The table below lists the calculated shear modulus, bulk modulus and mean nearest-neighbour distance of 13 crystals of three elements, obtained with PET-OMat-S+D3(BJ) in UPET 0.3.1.

| crystal | shear modulus (GPa) | bulk modulus (GPa) | mean nearest-neighbour distance (Å) |
|---|---|---|---|
| TaBiBr8 (P2/m) | 6.7 | 13.6 | 2.588 |
| Al5Sb3Te3 (Pmm2) | 21.8 | 39.1 | 2.625 |
| BeMoO4 (F-43m) | 27.9 | 80.0 | 1.642 |
| In3AsP2 (Cc) | 28.7 | 60.6 | 2.566 |
| LiZnAs (half-Heusler) | 49.5 | 56.7 | 2.536 |
| Lu2CdS4 (spinel) | 23.9 | 72.2 | 2.572 |
| Al5As4P (Cm) | 40.3 | 75.4 | 2.418 |
| MgZnCl4 (C2/m) | 14.1 | 24.4 | 2.479 |
| Rb2SnBr6 (Fm-3m) | 6.7 | 14.8 | 2.892 |
| Cu3SbS3 (R3c) | 18.2 | 49.1 | 2.274 |
| Sn4Se3S5 (Cm) | 20.3 | 35.3 | 2.621 |
| HfSiC2 (R3m) | 46.1 | 167.3 | 1.968 |
| Zn7Se2S5 (R3m) | 32.1 | 71.9 | 2.349 |

Of all entries, HfSiC2 shows the highest bulk modulus (167.3 GPa), while TaBiBr8 shows the lowest (13.6 GPa). As a rule, though not without exceptions, a higher bulk modulus goes together with a higher shear modulus in this table. Against the tendency, BeMoO4 combines a higher bulk modulus than LiZnAs (80.0 GPa against 56.7 GPa) with a shear modulus that is lower (27.9 GPa against 49.5 GPa).